Runs with r2SCAN in VASP give the maximum atomic spin moments of 16 crystals of space group P4_2/mnm shown below. All structures were relaxed with PBE+U before these calculations. The formula alone fixes the mean atomic mass, so no calculation enters that column.

```
crystal     max. spin moment of an atom (μB)  mean atomic mass (u)
Li2CrF6                                  2.0                  20.0
Na6Fe2O5                                 3.5                  25.4
Na6Co2O5                                 2.4                  25.8
Mn2NiF6                                  4.6                  31.4
CoNi2F6                                  2.8                  32.3
K6Mn2O5                                  4.2                  32.7
K6Co2O5                                  2.5                  33.3
LiCrCu2O3                                3.3                  33.4
Fe2SnF6                                  3.7                  38.3
Rb2K4Co2O5                               2.5                  40.4
V2ReO6                                   1.8                  42.7
CoPd2F6                                  2.7                  42.9
V2OsO6                                   1.7                  43.1
Rb6Co2O5                                 2.5                  54.7
Ta2VO6                                   2.5                  56.5
CrIr2O6                                  2.7                  59.2
```

The maximum atomic spin moment ranges from 1.7 μB for V2OsO6 to 4.6 μB for Mn2NiF6. In this set, mean atomic masses do not follow maximum atomic spin moments in any clear way. Splitting the table gives a mean maximum atomic spin moment of 2.0 μB for the 3 crystals that contain vanadium and 3.0 μB for the rest.